## Calculated mean nearest-neighbour distance, density and formation energy of crystals that contain silicon

For 9 crystals that contain silicon, the mean nearest-neighbour distance, density and formation energy were calculated with Quantum ESPRESSO at the LDA level. The results are given in the table. The mean atomic mass was determined from the formula of each crystal, not from the calculations.

```
crystal,mean nearest-neighbour distance (Å),density (g/cm³),formation energy (eV/atom),mean atomic mass (u)
Pt2SiGe (Pmc2_1),2.432,13.396,-0.614,122.7
SiPbO4 (Pmn2_1),1.876,7.907,-1.941,49.9
SiSnPbC (P3m1),2.349,7.678,0.462,91.5
SiPbF6 (R-3),1.780,5.790,-3.175,43.7
SiGeO4 (Cmmm),1.794,5.418,-2.581,27.5
Mg2SiGeO6 (R3),1.837,4.507,-2.831,24.5
SiO2 (fluorite),1.954,4.341,-2.052,20.0
NaInSi (P4/nmm),2.830,3.951,0.044,55.3
NaAlSi (P4/nmm),2.710,2.183,-0.108,26.0
```

- The extremes of the mean nearest-neighbour distance are given by NaInSi with 2.830 Å at the upper end and by SiPbF6 with 1.780 Å at the lower end.
- Where the formation energy is higher, the mean nearest-neighbour distance is mostly larger too.
- Not every pair fits. For SiSnPbC the formation energy is 0.462 eV/atom and the mean nearest-neighbour distance is 2.349 Å. For NaAlSi they are -0.108 eV/atom and 2.710 Å. The mean nearest-neighbour distance of SiSnPbC is smaller, although its formation energy is higher.